# Table of volume per atom, formation energy, maximum zone-centre phonon frequency without LO shift and minimum optical phonon frequency for crystals that contain manganese

Using SevenNet 0.13.0 with SevenNet-0, we calculated the volume per atom, formation energy, maximum zone-centre phonon frequency without LO shift and minimum optical phonon frequency of 7 crystals that contain manganese. Here are the numbers.

```
crystal,structure,volume per atom (Å³),formation energy (eV/atom),"max. phonon at Γ, no LO shift (cm⁻¹)",min. optical phonon at Γ (cm⁻¹)
EuScMn4P4,P2/m,16.0,-0.768,362,96
TaMnAlPt,F-43m,14.7,-0.599,295,111
MnGaNiRh,Pmmm,13.4,-0.361,217,90
MnFe2CoNi8,C2/m,11.1,-0.038,290,104
MnCdS2,P3m1,24.1,-0.592,277,54
MnCoNi5Cu,Pmmm,11.1,0.029,260,95
MnAl3,Cu3Au type,14.1,-0.200,333,139
```

There is a tendency for a larger volume per atom to come with a lower formation energy, with some exceptions. For MnCdS2 against EuScMn4P4 it works the other way: the larger volume per atom belongs to MnCdS2 (24.1 Å³ against 16.0 Å³), but the formation energy of MnCdS2 is higher (-0.592 eV/atom against -0.768 eV/atom). The 3 crystals that contain nickel have a mean volume per atom of 11.9 Å³, compared with 17.2 Å³ for the others.